This table covers 10 films that contain germanium. For each, it gives the ionisation energy and electron affinity, calculated with PW91 in VASP. The crystal structures were relaxed with PBE beforehand.

<table>
<tr><th>crystal</th><th>crystal structure</th><th>film</th><th>ionisation energy (eV)</th><th>electron affinity (eV)</th></tr>
<tr><td>GeO2(001)</td><td>P4_12_12</td><td>5.5 Å</td><td>8.2</td><td>6.2</td></tr>
<tr><td>SiGeO4(100)</td><td>Cmmm</td><td>6.1 Å</td><td>8.2</td><td>5.2</td></tr>
<tr><td>GeSe2(010)</td><td>Fdd2</td><td>22.1 Å</td><td>5.8</td><td>4.7</td></tr>
<tr><td>Si3GeC2(100)</td><td>C2</td><td>10.2 Å</td><td>4.9</td><td>4.6</td></tr>
<tr><td>Si2GeC(11-20)</td><td>P3m1</td><td>6.9 Å</td><td>4.5</td><td>4.3</td></tr>
<tr><td>GePb4C3(11-20)</td><td>P3m1</td><td>9.8 Å</td><td>4.2</td><td>4.2</td></tr>
<tr><td>GeSn(110)</td><td>zinc blende</td><td>8.8 Å, H-capped</td><td>4.6</td><td>4.1</td></tr>
<tr><td>SiGe5(100)</td><td>Imm2</td><td>8.1 Å, H-capped</td><td>4.6</td><td>3.6</td></tr>
<tr><td>SiGe3(10-10)</td><td>P6_3mc</td><td>3.5 Å, H-capped</td><td>5.0</td><td>3.3</td></tr>
<tr><td>Mg2Ge(111)</td><td>antifluorite</td><td>11.1 Å</td><td>3.3</td><td>2.8</td></tr>
</table>

For electron affinity, GeO2(001) stands at the top with 6.2 eV. Mg2Ge(111) stands at the bottom with 2.8 eV. In most cases, a higher ionisation energy goes with a larger electron affinity. SiGe3(10-10) and Si2GeC(11-20) go against this trend. The ionisation energy of SiGe3(10-10) is higher (5.0 eV against 4.5 eV). Yet its electron affinity is smaller: 3.3 eV against 4.3 eV.